### Results for crystals of space group P-62m that contain phosphorus: formation energy and lattice parameter a

For this sheet I ran r2SCAN calculations in VASP on 13 crystals of space group P-62m that contain phosphorus. The table gives the resulting formation energy and lattice parameter a. I obtained the mean atomic mass from the formula of each crystal, not from the calculations.

```
crystal     formation energy (eV/atom)  mean atomic mass (u)   a (Å)
ZrRuP                           −1.203                    74  6.4482
CaLiP                           −1.194                    26  6.9843
NaCaP                           −0.968                    31  7.3940
TiOsP                           −0.914                    90  6.2360
Ca3Ag3As2P                      −0.888                    69  7.1566
Ca3Ag3AsP2                      −0.881                    65  7.0895
CaAgP                           −0.869                    60  7.0335
CaCuP                           −0.843                    45  6.6581
Ta6As5P                         −0.687                   124  5.8863
MnFeP                           −0.545                    47  6.1057
TaP                             −0.410                   106  6.1908
Mo6As5P                         −0.343                    82  5.7730
W6P5N                           −0.255                   106  5.5151
```

In most cases, the crystal with the larger lattice parameter a has the lower formation energy. I note an exception in Ca3Ag3As2P and ZrRuP: Ca3Ag3As2P has the larger lattice parameter a (7.1566 Å, against 6.4482 Å for ZrRuP), while its formation energy of −0.888 eV/atom is higher than the −1.203 eV/atom of ZrRuP. The mean lattice parameter a is 7.0527 Å among the 6 crystals that contain calcium and 6.0222 Å among the others.